We calculated the maximum atomic spin moments of 9 crystals that contain oxygen with LDA, using Quantum ESPRESSO. The results are collected in the table. The structures used here had been relaxed beforehand with PBE. The mean atomic mass in the table was taken from the formula, not calculated.

| crystal | structure | mean atomic mass (u) | max. spin moment of an atom (μB) |
|---|---|---|---|
| MnH4Cl2O2 | C2/m | 18.0 | 4.101 |
| Fe2BiSbO6 | Cm | 53.8 | 3.473 |
| Fe3O4 | Fd-3m | 33.1 | 3.457 |
| CoSbO3 | P4mm | 45.7 | 2.512 |
| Ba2NbCoO6 | P4/mmm | 52.2 | 2.343 |
| LaVO3 | Pnma | 47.6 | 1.401 |
| HfV3O8 | P-4m2 | 38.3 | 0.843 |
| Sc2TiBiO6 | R32 | 44.3 | 0.072 |
| TiTaNb2O8 | Pm | 45.2 | 0.001 |

The maximum atomic spin moment was largest for MnH4Cl2O2 (4.101 μB) and smallest for TiTaNb2O8 (0.001 μB). The mean atomic mass did not follow the maximum atomic spin moment in any clear way here. Fe2BiSbO6 and Fe3O4 were close in maximum atomic spin moment, at 3.473 μB and 3.457 μB, yet far apart in mean atomic mass, at 53.8 u and 33.1 u.